**Elastic constant C12 and volume per atom in crystals of space group Pm-3m**

The table lists the elastic constant C12 and volume per atom of 12 crystals of space group Pm-3m, calculated with WC in SIESTA 5.4.2. The mean atomic mass is determined by the formula and requires no calculation.

\begin{tabular}{lrrr}
\hline
crystal & mean atomic mass (u) & C12 (GPa) & volume per atom (Å³) \\
\hline
Ti3NbN4 & 36.6 & 106.8 & 9.76 \\
NbMo3N4 & 54.6 & 202.3 & 10.21 \\
Sc3TiN4 & 29.8 & 107.6 & 10.66 \\
YIn3N4 & 61.2 & 102.9 & 13.37 \\
Ge & 72.6 & 29.8 & 19.59 \\
As & 74.9 & 31.6 & 20.34 \\
Ca3AsN & 41.8 & 21.2 & 20.91 \\
LaSc3B & 56.9 & 33.4 & 22.23 \\
Ca3SbN & 51.2 & 26.5 & 22.26 \\
Sr3SnO & 79.5 & 25.9 & 26.38 \\
Sn & 118.7 & 19.6 & 28.40 \\
Na3SI & 45.6 & 6.8 & 29.50 \\
\hline
\end{tabular}

The elastic constant C12 is highest for NbMo3N4, at 202.3 GPa, and lowest for Na3SI, at 6.8 GPa. The table shows a tendency for the elastic constant C12 and the volume per atom to vary in opposite directions. LaSc3B departs from this tendency: its elastic constant C12 is higher than that of Ge (33.4 GPa against 29.8 GPa), yet its volume per atom is larger (22.23 Å³ against 19.59 Å³). The 6 crystals in the table that contain nitrogen differ in mean elastic constant C12 from the others: 94.5 GPa compared with 24.5 GPa.